The calculations covered 8 films that contain selenium. They were done in SIESTA with revPBE. The table records the ionisation energy, minimum direct gap and electron affinity for each. Before these calculations, the structures were relaxed with PBEsol.

\begin{tabular}{lrrrrr}
\hline
crystal & crystal structure & film & ionisation energy (eV) & minimum direct gap (eV) & electron affinity (eV) \\
\hline
Mg6Te5Se(10-10) & P-3m1 & 3.6 Å & 4.23 & 0.602 & 3.6 \\
Si5Se2O8(10-10) & – & 7 Å, Se at the surface & 5.88 & 1.326 & 4.6 \\
Pb5Te3Se2(010) & C2/m & 6.3 Å & 4.25 & 1.146 & 3.1 \\
HgCdSe2(11-20) & P3m1 & 4.3 Å & 5.58 & 2.127 & 3.5 \\
ZnHgTeSe(11-20) & R3m & 6.5 Å & 5.20 & 1.424 & 3.8 \\
Cd3TeSeS(11-20) & P3m1 & 8.7 Å & 5.48 & 1.706 & 3.8 \\
Pb4TeSe3(100) & C2/m & 7.1 Å & 4.90 & 0.463 & 4.6 \\
Tl3AsSe3(11-20) & R3m & 14.6 Å & 4.38 & 0.972 & 3.4 \\
\hline
\end{tabular}

Of all the crystals, HgCdSe2(11-20) reached the largest minimum direct gap: 2.127 eV. Pb4TeSe3(100) had the smallest minimum direct gap: 0.463 eV. We saw a tendency in the table. Where the minimum direct gap was larger, the ionisation energy was mostly higher too. Compare Pb5Te3Se2(010) with Pb4TeSe3(100). The minimum direct gap of Pb5Te3Se2(010) was 1.146 eV, that of Pb4TeSe3(100) was 0.463 eV. The ionisation energy came to 4.25 eV and 4.90 eV. So the ionisation energy of Pb5Te3Se2(010) was lower, against the tendency.